# Mean nearest-neighbour distance and net spin moment per atom of crystals that contain europium

The table collects PBEsol results from the unnamed code for the mean nearest-neighbour distance and net spin moment per atom of 12 crystals that contain europium.

| crystal | structure | mean nearest-neighbour distance (Å) | net moment per atom (μB) |
|---|---|---|---|
| EuAl2GaPt | I4mm | 2.616 | 1.4 |
| KEuHfWO6 | F-43m | 2.137 | 0.7 |
| CsEuGa4H4 | P2/m | 1.869 | 0.7 |
| Eu4As2O | I4/mmm | 2.628 | 4.0 |
| EuZn2As2 | P-3m1 | 2.609 | 1.4 |
| EuZn2P2 | P-3m1 | 2.516 | 1.4 |
| Eu2Al5GaPt2 | Amm2 | 2.609 | 1.4 |
| EuIn2As2 | P6_3/mmc | 2.768 | 1.4 |
| Eu3Sb5O12 | I-43m | 2.040 | 0.9 |
| EuGa3Pt | I4mm | 2.612 | 1.4 |
| KEuHfNbO6 | P4/nmm | 2.163 | 0.7 |
| EuAlPtGe2 | Imm2 | 2.586 | 1.4 |

The net spin moment per atom mostly increases along with the mean nearest-neighbour distance: a larger mean nearest-neighbour distance usually comes with a larger net spin moment per atom. KEuHfNbO6 departs from this trend: its mean nearest-neighbour distance is larger than that of Eu3Sb5O12 (2.163 Å against 2.040 Å), yet its net spin moment per atom is smaller (0.7 μB against 0.9 μB). Eu4As2O and EuGa3Pt have nearly the same mean nearest-neighbour distance (2.628 Å and 2.612 Å), but their net spin moment per atom differs clearly (4.0 μB against 1.4 μB).